**On the minimum direct gap, mean nearest-neighbour distance and maximum zone-centre phonon frequency without LO shift of crystals that contain phosphorus**

The table below lists the minimum direct gap, mean nearest-neighbour distance and maximum zone-centre phonon frequency without LO shift of 8 crystals that contain phosphorus, all calculated at the LAK level with VASP.

```
crystal	structure	minimum direct gap (eV)	mean nearest-neighbour distance (Å)	max. phonon at Γ, no LO shift (cm⁻¹)
Al2InAsP2	P3m1	1.865	2.449	427.9
GaBP2	P-4m2	1.346	2.133	693.7
Al3As2P	I-4m2	2.533	2.438	437.6
Al4As3P	Pmm2	2.161	2.435	418.0
In3As2P	I-4m2	0.574	2.646	303.4
In2AsP	P-4m2	0.761	2.623	291.9
Al2SbP	R3m	0.981	2.470	422.9
B2SbP	R3m	1.792	2.047	765.8
```

A higher maximum zone-centre phonon frequency without LO shift tends to go with a smaller mean nearest-neighbour distance in this table. Compare Al2InAsP2 with Al4As3P. With 427.9 cm⁻¹ against 418.0 cm⁻¹, Al2InAsP2 has a higher maximum zone-centre phonon frequency without LO shift, yet its mean nearest-neighbour distance of 2.449 Å is larger than the 2.435 Å of Al4As3P. The 5 crystals that contain arsenic have a mean maximum zone-centre phonon frequency without LO shift of 375.8 cm⁻¹, the remainder one of 627.5 cm⁻¹. The maximum zone-centre phonon frequency without LO shift ranges from 291.9 cm⁻¹ for In2AsP to 765.8 cm⁻¹ for B2SbP.